Computed basal-plane product of resistivity and mean free path and c-axis Drude plasma energy of elemental crystals

This page collects calculated values of basal-plane product of resistivity and mean free path and c-axis Drude plasma energy for 6 elemental crystals. All calculations were carried out in FLEUR with PBEsol. Before these calculations, all structures were relaxed with r2SCAN.

\begin{tabular}{lrr}
\hline
crystal & basal-plane product of resistivity and mean free path (×10⁻¹⁶ Ω m²) & c-axis Drude plasma energy (eV) \\
\hline
Ru (hcp) & 5.19 & 9.47 \\
Ir (hcp) & 4.96 & 10.54 \\
Al (hcp) & 4.91 & 13.24 \\
Rh (hcp) & 4.56 & 9.32 \\
Pd (R-3m) & 3.95 & 4.73 \\
Pt (hcp) & 3.83 & 8.09 \\
\hline
\end{tabular}

Crystals with a larger basal-plane product of resistivity and mean free path tend to have a higher c-axis Drude plasma energy as well, although the trend is not without exceptions. Ru and Al run counter to this tendency. Ru has the larger basal-plane product of resistivity and mean free path of the two, 5.19 ×10⁻¹⁶ Ω m² against 4.91 ×10⁻¹⁶ Ω m², but a lower c-axis Drude plasma energy, 9.47 eV against 13.24 eV. The c-axis Drude plasma energies range from 4.73 eV for Pd to 13.24 eV for Al.